**Calculated maximum shift of a host atom and maximum gap near the Fermi level of titanium vacancies**

The table lists the maximum shift of a host atom and maximum gap near the Fermi level of 14 titanium vacancies. All values were calculated with r2SCAN in the unnamed code.

```json
[
  {"crystal": "HfTi3O8", "crystal structure": "Immm", "defect": "Ti vacancy (site 1 of 2), cell of 35 atoms", "max. shift of a host atom (Å)": 0.6, "max. gap near the Fermi level (eV)": 2.032},
  {"crystal": "HfTiSe4", "crystal structure": "Pc", "defect": "Ti vacancy, cell of 23 atoms", "max. shift of a host atom (Å)": 0.8, "max. gap near the Fermi level (eV)": 0.385},
  {"crystal": "Sr2HfTiO6", "crystal structure": "I4/m", "defect": "Ti vacancy, cell of 39 atoms", "max. shift of a host atom (Å)": 0.1, "max. gap near the Fermi level (eV)": 2.260},
  {"crystal": "Sr2TiO4", "crystal structure": "Immm", "defect": "Ti vacancy, −0.75% biaxial strain in the (100) plane, cell of 34 atoms", "max. shift of a host atom (Å)": 0.2, "max. gap near the Fermi level (eV)": 2.452},
  {"crystal": "ZrTi2Pb3O9", "crystal structure": "Pmm2", "defect": "Ti vacancy, cell of 29 atoms", "max. shift of a host atom (Å)": 1.0, "max. gap near the Fermi level (eV)": 1.754},
  {"crystal": "NaTi2BiO6", "crystal structure": "R3", "defect": "Ti vacancy (6-fold site), cell of 29 atoms", "max. shift of a host atom (Å)": 0.6, "max. gap near the Fermi level (eV)": 0.949},
  {"crystal": "Zr2HfTiO8", "crystal structure": "I-4", "defect": "Ti vacancy, cell of 47 atoms", "max. shift of a host atom (Å)": 0.2, "max. gap near the Fermi level (eV)": 2.196},
  {"crystal": "ZrTi3O8", "crystal structure": "P2", "defect": "Ti vacancy (site 1 of 3), cell of 23 atoms", "max. shift of a host atom (Å)": 0.6, "max. gap near the Fermi level (eV)": 1.649},
  {"crystal": "TiPtGe", "crystal structure": "R3m", "defect": "Ti vacancy, −0.5% biaxial strain in the (111) plane, cell of 23 atoms", "max. shift of a host atom (Å)": 0.0, "max. gap near the Fermi level (eV)": 0.615},
  {"crystal": "TiGaCl6", "crystal structure": "–", "defect": "Ti vacancy, sheet, cell of 31 atoms", "max. shift of a host atom (Å)": 1.0, "max. gap near the Fermi level (eV)": 2.210},
  {"crystal": "ZrHfTi2O8", "crystal structure": "Cm", "defect": "Ti vacancy (site 1 of 2), cell of 35 atoms", "max. shift of a host atom (Å)": 0.5, "max. gap near the Fermi level (eV)": 1.753},
  {"crystal": "La2Ti2O7", "crystal structure": "Fd-3m", "defect": "Ti vacancy, cell of 43 atoms", "max. shift of a host atom (Å)": 0.3, "max. gap near the Fermi level (eV)": 2.049},
  {"crystal": "TiCoSb", "crystal structure": "half-Heusler", "defect": "Ti vacancy, cell of 23 atoms", "max. shift of a host atom (Å)": 0.0, "max. gap near the Fermi level (eV)": 0.355},
  {"crystal": "Ti2AlNi2P", "crystal structure": "R3m", "defect": "Ti vacancy (10-fold site), cell of 23 atoms", "max. shift of a host atom (Å)": 0.3, "max. gap near the Fermi level (eV)": 0.370}
]
```

Knowing the maximum shift of a host atom of a crystal in this table says little about its maximum gap near the Fermi level. Averaged over the 9 crystals that contain oxygen, the maximum gap near the Fermi level is 1.899 eV. Averaged over the others, it is 0.787 eV.